The table holds 15 crystals of four elements. It lists their effective electron mass and effective hole mass. VASP 6.6.1 was used to compute these with r2SCAN. Before these calculations, the structures had been relaxed with PBE. Mean atomic mass is taken from the formula. It is not part of the computed results.

\begin{tabular}{lrrrr}
\hline
crystal & structure & mean atomic mass (u) & electron mass (mₑ) & hole mass (mₑ) \\
\hline
TaNbV2O10 & Pm & 38 & 2.477 & 2.55 \\
Al2GaBN4 & P3m1 & 24 & 0.335 & 0.66 \\
Cs2MnSnTe4 & Fddd & 119 & 0.306 & 0.47 \\
LuSc2AlO6 & R3 & 39 & 1.918 & 2.00 \\
HfTiPb2O6 & P4/mmm & 74 & 0.816 & 0.48 \\
NbSb2AsO10 & Amm2 & 41 & 0.482 & 1.82 \\
TiSnPb2O6 & Fm-3m & 68 & 0.314 & 0.85 \\
Al2Ga2BP5 & R3m & 36 & 0.215 & 0.29 \\
Li2NbBiO6 & R3 & 41 & 0.682 & 2.07 \\
Li2TaSbO6 & R-3 & 41 & 0.617 & 2.31 \\
Li3LaSeC & P3m1 & 42 & 0.811 & 1.23 \\
Sn2Pb3SeS4 & Cm & 107 & 0.133 & 0.10 \\
MgZn3Cd2O6 & Cm & 45 & 0.180 & 0.66 \\
Y4MgZnSe8 & F-43m & 77 & 0.271 & 0.48 \\
CdSi2SnO7 & C2 & 36 & 0.369 & 1.82 \\
\hline
\end{tabular}

The largest effective electron mass belongs to TaNbV2O10, with 2.477 mₑ. The smallest belongs to Sn2Pb3SeS4, with 0.133 mₑ. Crystals with a larger effective hole mass mostly have a larger effective electron mass as well. This is a tendency, not a strict rule. CdSi2SnO7 and HfTiPb2O6 go against this tendency. CdSi2SnO7 has the larger effective hole mass, 1.82 mₑ against 0.48 mₑ. Yet its effective electron mass is smaller, 0.369 mₑ against 0.816 mₑ. MgZn3Cd2O6 and Cs2MnSnTe4 are also an exception. MgZn3Cd2O6 has the larger effective hole mass, with 0.66 mₑ against 0.47 mₑ. Yet its effective electron mass is smaller, with 0.180 mₑ against 0.306 mₑ. The mean effective electron mass is 1.214 mₑ for the 3 crystals that contain niobium. It is 0.524 mₑ for the others.